Crystals that contain zirconium: densities of states near the Fermi level

The densities of states near the Fermi level in this table come from r2SCAN calculations in VASP 6.6.1 and cover 15 crystals that contain zirconium. Before these calculations, the structures had been relaxed with PBEsol. The mean atomic mass needs no calculation and follows directly from each formula.

| crystal | structure | DOS within 0.2 eV of the Fermi level (states/eV per atom) | mean atomic mass (u) |
|---|---|---|---|
| ZrTi2VSi4 | Pmmm | 0.50 | 43.78 |
| Zr2HfN3 | P-3m1 | 0.29 | 67.16 |
| ZrTiSi2Ge2 | F222 | 0.33 | 56.75 |
| Zr2TiTaSi4 | Pmmm | 0.46 | 65.45 |
| ZrNbCl6 | Fm-3m | 0.65 | 49.60 |
| Zr2NbRuN4 | Cmmm | 0.69 | 54.06 |
| ZrN | rock salt | 0.32 | 52.62 |
| Zr6ZnNi | Pm-3 | 1.19 | 83.93 |
| ZrHfW4 | F-43m | 0.38 | 167.51 |
| ZrTaNb2N4 | Pmm2 | 0.33 | 64.25 |
| ZrTiSi2 | Pmc2_1 | 0.26 | 48.82 |
| Ba2Zr2Te3Se3 | Amm2 | 0.22 | 107.68 |
| Zr2Si3Ge | C2 | 0.30 | 56.56 |
| Zr2Ti3N5 | I4/mmm | 0.41 | 39.61 |
| K2ZrWO6 | P4/mmm | 0.09 | 44.93 |

The highest density of states near the Fermi level in the table belongs to Zr6ZnNi (1.19 states/eV per atom), the lowest to K2ZrWO6 (0.09 states/eV per atom). In this set, mean atomic mass and density of states near the Fermi level do not seem to be related in any clear way.